Calculated values of distance to the site's neighbours and maximum gap near the Fermi level are given below for 18 bromine-doped crystals. All were obtained with LDA in CP2K.

```
crystal	crystal structure	defect	mean distance to neighbours (Å)	max. gap near the Fermi level (eV)
ZrSnSe3S	P3m1	Br-doped, cell of 24 atoms	2.790	0.212
Sb2Te2Se	P-1	Br-doped, cell of 30 atoms	3.135	0.239
GaAs	zinc blende	Br-doped, cell of 54 atoms	2.736	0.239
MoSe2	P6_3/mmc	Br-doped, cell of 24 atoms	2.602	0.523
Mo4Te5S3	Pm	Br-doped, cell of 24 atoms	2.598	0.296
ZnHgS2	Cm	Br-doped, cell of 36 atoms	2.787	0.315
Cu3TeS3Cl	R3m	Br-doped, cell of 32 atoms	2.545	0.588
ZnS	zinc blende	Br-doped, cell of 32 atoms	2.610	1.924
TiSnS4	P-3m1	Br-doped, −1.2% biaxial strain in the (0001) plane, cell of 24 atoms	2.656	0.291
MoTeSe	P-6m2	Br-doped, cell of 24 atoms	2.634	0.387
InSbTe2S	R3m	Br-doped, cell of 35 atoms	3.063	0.283
CdZnS2	P3m1	Br-doped, cell of 36 atoms	2.720	1.141
GeTe	R3m	Br-doped, cell of 32 atoms	3.027	0.335
ZrSeS	C2/m	Br-doped, cell of 36 atoms	2.781	0.356
SiPCl	Cc	Br-doped, cell of 30 atoms	2.263	0.506
BiSbTe2Se	R3m	Br-doped, cell of 30 atoms	3.068	0.208
Sb2TeSeS	R3m	Br-doped, −1.5% biaxial strain in the (0001) plane, cell of 35 atoms	3.052	0.386
PbSb2Te4	R-3m	Br-doped, cell of 28 atoms	3.042	0.206
```

A larger distance to the site's neighbours mostly goes with a smaller maximum gap near the Fermi level. One departure from this is found for Br-doped Sb2TeSeS compared with Br-doped GaAs. The distance to the site's neighbours is larger for Br-doped Sb2TeSeS (3.052 Å against 2.736 Å), but the maximum gap near the Fermi level is larger (0.386 eV against 0.239 eV).

For Br-doped CdZnS2, a larger distance to the site's neighbours is obtained than for Br-doped Mo4Te5S3 (2.720 Å against 2.598 Å). Even so, the maximum gap near the Fermi level of Br-doped CdZnS2 (1.141 eV) is larger than that of Br-doped Mo4Te5S3 (0.296 eV), so this pair runs counter to the tendency as well. Of the crystals listed, Br-doped Sb2Te2Se has the largest distance to the site's neighbours, at 3.135 Å, and Br-doped SiPCl the smallest, at 2.263 Å. Nearly equal values of the distance to the site's neighbours are found for Br-doped GaAs and Br-doped CdZnS2 (2.736 Å, 2.720 Å), but the maximum gap near the Fermi level is clearly different (0.239 eV against 1.141 eV). A mean distance to the site's neighbours of 3.072 Å is obtained for the 5 crystals that contain antimony, compared with 2.673 Å for the rest.